**Films with (001) faces that contain oxygen: band gap and mean nearest-neighbour distance**

This section looks at 10 films with (001) faces that contain oxygen. For each of them, the band gap and mean nearest-neighbour distance were calculated with LDA, using SIESTA.

| crystal | crystal structure | film | band gap (eV) | mean nearest-neighbour distance (Å) |
|---|---|---|---|---|
| IrO2(001) | rutile | 4.7 Å | 0.0 | 1.8848 |
| Mg2ZnSnO4(001) | – | 12 Å, Sn at the surface | 0.0 | 2.0844 |
| Hf3Ta2O10(001) | – | 8 Å, Ta at the surface | 0.3 | 1.9417 |
| Hf3V2O10(001) | – | 8 Å, V at the surface | 0.4 | 1.8908 |
| MgZnO2(001) | – | 12 Å, Zn at the surface | 1.3 | 2.0431 |
| MgGeO3(001) | Pnma | 9.9 Å | 1.8 | 1.9022 |
| TiO2(001) | Pbcn | 7.3 Å | 2.1 | 1.8430 |
| HfO2(001) | – | 8 Å, Hf at the surface | 3.2 | 1.9822 |
| MgO(001) | rock salt | 8.5 Å | 4.0 | 2.0849 |
| SrWO4(001) | I4_1/a | 5.9 Å | 4.3 | 1.8974 |

Among these crystals, the mean nearest-neighbour distance is largest for MgO(001) (2.0849 Å) and smallest for TiO2(001) (1.8430 Å). Knowing the band gap of a crystal here does not say much about its mean nearest-neighbour distance.